# Mean nearest-neighbour distance and surface energy of films that contain sulfur

The mean nearest-neighbour distance and surface energy tabulated here were calculated for 12 films that contain sulfur. The calculations used PET-MAD-S 1.6 and were run in UPET.

```
crystal            crystal structure    film  mean nearest-neighbour distance (Å)  surface energy (J/m²)
Nb2CS(010)                      Imm2   9.5 Å                               2.2716                  2.361
MgZn2CdS4(11-20)                P3m1   7.8 Å                               2.3230                  0.473
ZnCdSeS(11-20)                   R3m   8.1 Å                               2.3692                  0.427
CdHgS2(11-20)                    R3m   6.2 Å                               2.4842                  0.386
Ag2S(100)                   P4_32_12   4.5 Å                               2.4904                  0.400
Cd3Se2S(11-20)                 P-3m1   3.9 Å                               2.5377                  0.427
Sn2TeS3(110)                    Imm2  10.9 Å                               2.5924                  0.287
Hg2TeS(11-20)                    R3m   6.6 Å                               2.5937                  0.185
Cd5Te2Se2S(11-20)                R3m   8.9 Å                               2.6272                  0.285
Cs2Rb2Se3S3(010)                  Cm  11.9 Å                               2.7004                  0.244
PbS(001)                   rock salt  11.9 Å                               2.7046                  0.160
Pb3Te2S(10-10)                 P-3m1   7.8 Å                               2.9543                  0.372
```

There is a general tendency for the surface energy to be lower where the mean nearest-neighbour distance is larger, although the pattern is not strict. Pb3Te2S(10-10) and Hg2TeS(11-20) illustrate an exception: the mean nearest-neighbour distance of Pb3Te2S(10-10) (2.9543 Å) is larger than that of Hg2TeS(11-20) (2.5937 Å), but the surface energy of Pb3Te2S(10-10) (0.372 J/m²) is higher than that of Hg2TeS(11-20) (0.185 J/m²).